Below are 15 crystals of two elements with their densities of states near the Fermi level, as calculated using the unnamed plane-wave code with HSE06. The crystal structures had been relaxed with r2SCAN before these calculations. Mean atomic masses were derived from the formulas, not obtained from the calculations.

| crystal | structure | mean atomic mass (u) | DOS within 0.2 eV of the Fermi level (states/eV per atom) |
|---|---|---|---|
| Y3O | P6_322 | 71 | 0.940 |
| TaRu3 | P6_3/mmc | 121 | 0.784 |
| IrS2 | rutile | 85 | 0.732 |
| TaRh | P4/mmm | 142 | 0.641 |
| TaAu | P4/mmm | 189 | 0.517 |
| NiSi | rock salt | 43 | 0.494 |
| Sn3Bi | I-42d | 141 | 0.465 |
| Zr2Si | P-62m | 70 | 0.416 |
| YS | rock salt | 60 | 0.406 |
| AgPd | R-3m | 107 | 0.343 |
| BaAu5 | P6/mmm | 187 | 0.307 |
| TaIr3 | P6_3/mmc | 189 | 0.265 |
| TiSi | Pnma | 38 | 0.206 |
| InBi | wurtzite | 162 | 0.029 |
| InBi | zinc blende | 162 | 0.025 |

There is no evident trend linking density of states near the Fermi level to mean atomic mass in the data below. For the 3 entries that contain bismuth, the mean density of states near the Fermi level comes to 0.173 states/eV per atom. For the rest it is 0.504 states/eV per atom. Of all entries, Y3O has the highest density of states near the Fermi level at 0.940 states/eV per atom, while InBi (zinc blende) has the lowest at 0.025 states/eV per atom.